The following table gives the volume per atom and minimum direct gap of 6 crystals that contain aluminium, as calculated in GPAW with revPBE+D3. The mean atomic mass in the table is not a result of the calculations. It follows directly from the formula.

| crystal | structure | volume per atom (Å³) | mean atomic mass (u) | minimum direct gap (eV) |
|---|---|---|---|---|
| AlInAsP | R3m | 24.3 | 61.92 | 0.8 |
| GaAlAs2 | Pmc2_1 | 23.3 | 61.64 | 1.0 |
| AlAs | wurtzite | 23.1 | 50.95 | 1.8 |
| GaAlP2 | Pmc2_1 | 20.7 | 39.66 | 1.7 |
| GaAlN2 | Pmc2_1 | 11.2 | 31.18 | 2.9 |
| AlN | wurtzite | 10.5 | 20.49 | 4.2 |

At the upper end of the volume per atom values is AlInAsP, with 24.3 Å³. At the lower end is AlN, with 10.5 Å³. The volume per atom and the mean atomic mass put the crystals in identical order. Splitting the table by whether the crystals contain arsenic gives 3 crystals with a mean volume per atom of 23.6 Å³, and a mean of 14.1 Å³ for the rest. The series GaAlN2 11.2 Å³, GaAlP2 20.7 Å³, GaAlAs2 23.3 Å³ differs only in one element, taken further down the same group each time. Along it, the volume per atom increases steadily.